**Calculated effective electron mass, elastic constant C33 and elastic constant C13 of crystals that contain lead**

The table lists the effective electron mass, elastic constant C33 and elastic constant C13 of 10 crystals that contain lead, calculated with LDA in CP2K.

```json
[
  {"crystal": "ZnPbO2", "structure": "P4mm", "electron mass (mₑ)": 0.6, "C33 (GPa)": 25, "C13 (GPa)": 23.4},
  {"crystal": "SiPbC2", "structure": "P3m1", "electron mass (mₑ)": 0.3, "C33 (GPa)": 405, "C13 (GPa)": 52.2},
  {"crystal": "La2SnPbO6", "structure": "R-3", "electron mass (mₑ)": 0.8, "C33 (GPa)": 123, "C13 (GPa)": 44.1},
  {"crystal": "CaPbO3", "structure": "R-3", "electron mass (mₑ)": 0.3, "C33 (GPa)": 156, "C13 (GPa)": 76.2},
  {"crystal": "CdPbI4", "structure": "P3m1", "electron mass (mₑ)": 0.4, "C33 (GPa)": 23, "C13 (GPa)": 10.4},
  {"crystal": "Si3PbC4", "structure": "P3m1", "electron mass (mₑ)": 0.3, "C33 (GPa)": 476, "C13 (GPa)": 57.0},
  {"crystal": "ZnPbSe2", "structure": "P3m1", "electron mass (mₑ)": 0.3, "C33 (GPa)": 59, "C13 (GPa)": 23.7},
  {"crystal": "GePbC2", "structure": "P-4m2", "electron mass (mₑ)": 0.3, "C33 (GPa)": 259, "C13 (GPa)": 98.1},
  {"crystal": "Pb2SeS", "structure": "P3m1", "electron mass (mₑ)": 0.2, "C33 (GPa)": 22, "C13 (GPa)": 3.7},
  {"crystal": "CdPbSeS", "structure": "R3m", "electron mass (mₑ)": 0.2, "C33 (GPa)": 124, "C13 (GPa)": 45.6}
]
```

No crystal in the table exceeds GePbC2 in elastic constant C13, at 98.1 GPa, and none falls below Pb2SeS, at 3.7 GPa. Ordered by elastic constant C13, the crystals fall roughly into the same order of elastic constant C33. Compared with SiPbC2, CaPbO3 has a higher elastic constant C13 (76.2 GPa against 52.2 GPa) but a lower elastic constant C33 (156 GPa against 405 GPa), contrary to the trend. Of the crystals listed, 3 contain carbon. Their elastic constant C13 averages 69.1 GPa, that of the others 32.4 GPa.